Calculations with PBEsol in VASP 6.6.1 gave the Young's modulus, elastic constant C11, volume per atom and elastic constant C13 of the 11 crystals that contain tungsten in this table.

| crystal | Young's modulus (GPa) | C11 (GPa) | volume per atom (Å³) | C13 (GPa) |
|---|---|---|---|---|
| WN2 (P-6m2) | 594 | 615.81 | 9.5 | 216 |
| TiTaWC3 (I4mm) | 534 | 627.18 | 10.4 | 124 |
| Ta2VWC2 (P3m1) | 359 | 497.24 | 12.6 | 158 |
| WSeO6 (P4mm) | 166 | 320.94 | 13.0 | 71 |
| WO3 (P4/nmm) | 255 | 351.40 | 13.9 | 100 |
| Ir3Ru3W2 (P-6m2) | 561 | 677.38 | 14.1 | 201 |
| Al5RhW2 (P4/mmm) | 199 | 244.05 | 14.8 | 115 |
| TiAl6W (P4/mmm) | 235 | 222.75 | 15.1 | 56 |
| ZrAl6W (P4/mmm) | 223 | 211.52 | 15.9 | 55 |
| Nb3Al2W3 (R32) | 258 | 343.11 | 16.0 | 166 |
| WSn2 (P6_222) | 192 | 246.28 | 19.2 | 101 |

As a tendency, the elastic constant C11 is higher where the Young's modulus is higher. The tendency does not hold for TiAl6W against WSeO6. With a Young's modulus of 235 GPa against 166 GPa, TiAl6W still has an elastic constant C11 of 222.75 GPa, which is lower than the 320.94 GPa of WSeO6. Split the table: 4 crystals contain aluminium, with a mean elastic constant C11 of 255.36 GPa. The others average 476.60 GPa.